Computed densities of states near the Fermi level of selected crystals of three elements

The table lists the densities of states near the Fermi level of 10 crystals of three elements, calculated with PBE+D3(BJ) in CP2K. The mean atomic masses listed are formula-based values, not calculation results.

```
crystal         mean atomic mass (u)  DOS within 0.2 eV of the Fermi level (states/eV per atom)
AlP3N4 (P-6m2)                  22.0                                                       0.25
CdSiN2 (P-6m2)                  42.1                                                       0.49
GaCuS2 (P-6m2)                  49.3                                                       0.35
InCu3O2 (R-3m)                  56.2                                                       0.07
In2PN (R3m)                     68.7                                                       0.12
Ga2SbP (R3m)                    73.0                                                       0.05
BaAlGa (P-6m2)                  78.0                                                       0.69
Ag4AsF (R-3m)                   87.6                                                       0.18
CuAuSn2 (Pnnm)                 124.5                                                       0.33
CuAg5Bi2 (Pm)                  127.6                                                       0.32
```

Mean atomic mass varies independently of density of states near the Fermi level across the listed crystals, as far as the table shows.